All Poisson's ratio and density values in the following table come from vdW-DF3-opt1 calculations in Quantum ESPRESSO. The table covers 6 crystals of four elements.

```
crystal,structure,Poisson's ratio,density (g/cm³)
SrMg2AsP,P3m1,0.203,3.4
CaMg2AsP,P3m1,0.209,2.9
Ba2TiSnO6,Fm-3m,0.237,6.7
LaMgNO,P4/mmm,0.259,5.3
TiMnIrGe,F-43m,0.312,11.6
HfMnIrGe,F-43m,0.351,14.2
```

No crystal in the table has a Poisson's ratio above that of HfMnIrGe (0.351) or below that of SrMg2AsP (0.203). Crystals with a higher density mostly have a higher Poisson's ratio as well. Not every pair fits. The Poisson's ratio of SrMg2AsP is lower than that of CaMg2AsP (0.203 against 0.209), although the density of SrMg2AsP is higher (3.4 g/cm³ against 2.9 g/cm³). If I take only the 3 crystals that contain magnesium, the mean Poisson's ratio is 0.224. Without them it is 0.300.